Formation energy and minimum optical phonon frequency in a set of crystals of three elements

The table below gives the formation energy and minimum optical phonon frequency of 7 crystals of three elements, calculated with PW91 in GPAW 26.7.0. Unlike the other columns, the mean atomic mass is taken from the formula rather than from the calculations.

| crystal | structure | mean atomic mass (u) | formation energy (eV/atom) | min. optical phonon at Γ (cm⁻¹) |
|---|---|---|---|---|
| TiAlNi2 | Heusler | 48.06 | -0.6328 | 109.52 |
| LaH2F | P6/mmm | 39.98 | -1.6777 | 74.67 |
| NiPdSi | half-Heusler | 64.40 | -0.4448 | 202.10 |
| BaMgS2 | R-3m | 56.44 | -1.6814 | 102.79 |
| TiSiO4 | I-4 | 23.32 | -2.9022 | 41.59 |
| PdPtSi | half-Heusler | 109.86 | -0.6505 | 167.41 |
| InAlN2 | P4/mmm | 42.45 | -0.1865 | -159.81 |

The minimum optical phonon frequency and the mean atomic mass broadly rise together: entries whose minimum optical phonon frequency is higher mostly have a mean atomic mass that is higher too. One departure from the trend involves TiAlNi2 and BaMgS2. The minimum optical phonon frequency is 109.52 cm⁻¹ for TiAlNi2 and 102.79 cm⁻¹ for BaMgS2, whereas the mean atomic mass is 48.06 u and 56.44 u respectively, so the mean atomic mass of TiAlNi2 is lower despite its higher minimum optical phonon frequency. At 202.10 cm⁻¹, the minimum optical phonon frequency of NiPdSi exceeds that of every other entry, and at -159.81 cm⁻¹, the minimum optical phonon frequency of InAlN2 is below all the rest. Where the table shows a negative frequency, the mode is in fact imaginary. This means the structure in question is not stable in its present form.